### Computed band gaps of selected crystals of space group R3m

This table lists the band gaps of 7 crystals of space group R3m, calculated with r2SCANh in VASP. Before the present calculations, each structure was relaxed with HSE06. Unlike the other columns, the mean atomic mass is obtained from the formula alone.

| crystal | band gap (eV) | mean atomic mass (u) |
|---|---|---|
| ScInS2 | 1.0 | 56.0 |
| ZnGaAsS | 1.9 | 60.5 |
| GaInS2 | 1.3 | 62.2 |
| YInS2 | 1.7 | 67.0 |
| AlCdSbTe | 1.9 | 97.2 |
| GaCdSbTe | 0.7 | 107.9 |
| GePb3Te4 | 1.4 | 150.6 |

Within the present data, the mean atomic mass gives little indication of the band gap.